Transverse speed of sound and Poisson's ratio of crystals that contain indium

This table holds transverse speed of sound and Poisson's ratio for 9 crystals that contain indium. The values come from PET-OMat-S calculations in UPET.

```
crystal           structure  transverse speed of sound (km/s)  Poisson's ratio
AlGaInN3               Imm2                              4.00            0.262
AlIn4P5                Imm2                              2.84            0.270
AlIn6Sb2As5              Cm                              2.16            0.275
Al2In2SbP3             Amm2                              2.77            0.278
AlIn2BiAs2               Cm                              1.96            0.294
Sc3Al3Ga2In3BN12         P3                              3.81            0.301
In6Sb5As                 Cm                              1.84            0.301
CsRbInAgCl6           F-43m                              1.56            0.340
Mn2In8CuAu             P422                              1.46            0.381
```

As a rule, a higher transverse speed of sound goes with a lower Poisson's ratio in this table. One exception: Sc3Al3Ga2In3BN12 has a higher transverse speed of sound than AlIn6Sb2As5 (3.81 km/s against 2.16 km/s), while its Poisson's ratio is higher (0.301 against 0.275). Mn2In8CuAu has the highest Poisson's ratio in the table (0.381), and AlGaInN3 has the lowest (0.262). The Poisson's ratio averages 0.280 over the 6 crystals that contain aluminium and 0.341 over all others.